Band gap, volume per atom and formation energy for crystals of space group Cm

These are my r2SCAN+D3(BJ) results from VASP 6.6.1 for 6 crystals of space group Cm, listing the band gap, volume per atom and formation energy of each.

```
crystal      band gap (eV)  volume per atom (Å³)  formation energy (eV/atom)
MoSnS4                 0.0                  20.4                     −0.4588
TaW3TeS7               0.0                  19.2                     −0.9235
HfMoS4                 0.0                  19.5                     −1.2253
GaSb3Te2Se4            0.3                  28.0                     −0.2569
NbAsS4                 0.0                  20.9                     −0.5403
In4Bi2Te8Se            0.3                  32.1                     −0.3575
```

- I get the highest formation energy for GaSb3Te2Se4, −0.2569 eV/atom, and the lowest formation energy for HfMoS4, −1.2253 eV/atom.
- Crystals with a larger volume per atom mostly have a higher formation energy as well, though not in every case.
- One case that doesn't fit is HfMoS4 compared with TaW3TeS7. The volume per atom of HfMoS4 is 19.5 Å³ and that of TaW3TeS7 is 19.2 Å³, but the formation energy of HfMoS4 (−1.2253 eV/atom) is lower than the −0.9235 eV/atom of TaW3TeS7.